Below are maximum zone-centre phonon frequency without LO shift and mean nearest-neighbour distance of 17 crystals of space group Fm-3m that contain tungsten. They come from PET-OMat-S calculations run in UPET 0.3.1.

```
crystal,"max. phonon at Γ, no LO shift (cm⁻¹)",mean nearest-neighbour distance (Å)
Sr2ZnWO6,830,2.14
K2WSnO6,855,2.15
CaWPb2O6,826,2.18
K2NaWF6,529,2.32
Co7W,270,2.52
Sr2CoWS6,427,2.55
Zn3WS6,444,2.55
Rb2WCl6,329,2.67
FeW3,193,2.68
CoW3,191,2.69
NiW3,183,2.69
Sr2FeWSe6,250,2.70
Rh7W,236,2.72
WMo3,223,2.74
AgW3,178,2.77
Ta3W,174,2.84
Rb2WI6,153,3.07
```

Where the mean nearest-neighbour distance is larger, the maximum zone-centre phonon frequency without LO shift is usually lower. Sr2FeWSe6 and FeW3 go against the tendency. The mean nearest-neighbour distance is larger for Sr2FeWSe6, at 2.70 Å against 2.68 Å. Its maximum zone-centre phonon frequency without LO shift is still higher, at 250 cm⁻¹ against 193 cm⁻¹. For the mean nearest-neighbour distance, Sr2ZnWO6 marks the low end of the table and Rb2WI6 the high end.